The band gap and electron affinity shown below for 13 films with (11-20) faces were calculated with LDA, with every run done in GPAW. The crystal structures used here had been relaxed beforehand with r2SCAN.

```
crystal	crystal structure	film	band gap (eV)	electron affinity (eV)
CaRu2O6(11-20)	P-31m	10.4 Å	0.236	5.39
AlGa2SbAs2(11-20)	P3m1	6.2 Å	0.232	5.00
CdSiTeC(11-20)	R3m	7.8 Å	0.672	4.67
GaInAs2(11-20)	P3m1	8.3 Å	1.119	4.22
YH2Cl(11-20)	P6/mmm	15.2 Å	0.643	4.04
AlGa2Sb3(11-20)	P3m1	8.8 Å	0.721	4.00
ZnCdTe2(11-20)	P3m1	6.6 Å	1.798	3.89
MgZn2Te3(11-20)	P3m1	8.7 Å	1.867	3.74
AlGa4As5(11-20)	R3m	4.0 Å	1.684	3.73
MgZnTe2(11-20)	R3m	6.6 Å	1.964	3.71
Si3Sn(11-20)	P3m1	10.0 Å, H-capped	1.046	3.63
GaBN2(11-20)	P3m1	8.6 Å	2.160	3.35
KClO3(11-20)	R3m	17.1 Å	5.213	1.26
```

The largest electron affinity in the table, 5.39 eV, is found for CaRu2O6(11-20). At the other end, KClO3(11-20) has the smallest electron affinity, 1.26 eV. Where the band gap is larger, the electron affinity is usually smaller. Compare ZnCdTe2(11-20) and Si3Sn(11-20). The band gap of ZnCdTe2(11-20) (1.798 eV) is larger than that of Si3Sn(11-20) (1.046 eV), but the electron affinity of ZnCdTe2(11-20) (3.89 eV) is larger than that of Si3Sn(11-20) (3.63 eV).